## Computed formation energies for a set of crystals of space group R-3m

The following table reports calculated formation energies for 9 crystals of space group R-3m, obtained with RPA@r2SCAN in VASP 6.6.1. All calculations were performed on structures that had previously been relaxed with r2SCAN. The column for the mean atomic mass contains values derived from the chemical formulae, not from the calculations.

```json
[
  {"crystal": "Nb2Cr3Mo", "mean atomic mass (u)": 72.96, "formation energy (eV/atom)": -0.0120},
  {"crystal": "GaSbN2", "mean atomic mass (u)": 54.87, "formation energy (eV/atom)": 0.5789},
  {"crystal": "CoCuO2", "mean atomic mass (u)": 38.62, "formation energy (eV/atom)": -1.0416},
  {"crystal": "CaZrN2", "mean atomic mass (u)": 39.83, "formation energy (eV/atom)": -1.6460},
  {"crystal": "BaZrN2", "mean atomic mass (u)": 64.14, "formation energy (eV/atom)": -1.2450},
  {"crystal": "RbIrS2", "mean atomic mass (u)": 85.45, "formation energy (eV/atom)": -0.5073},
  {"crystal": "SrZrN2", "mean atomic mass (u)": 51.71, "formation energy (eV/atom)": -1.4704},
  {"crystal": "Al4C3", "mean atomic mass (u)": 20.57, "formation energy (eV/atom)": -0.2963},
  {"crystal": "YAuO2", "mean atomic mass (u)": 79.47, "formation energy (eV/atom)": -2.4378}
]
```

The formation energy does not follow the mean atomic mass in any clear way across the table.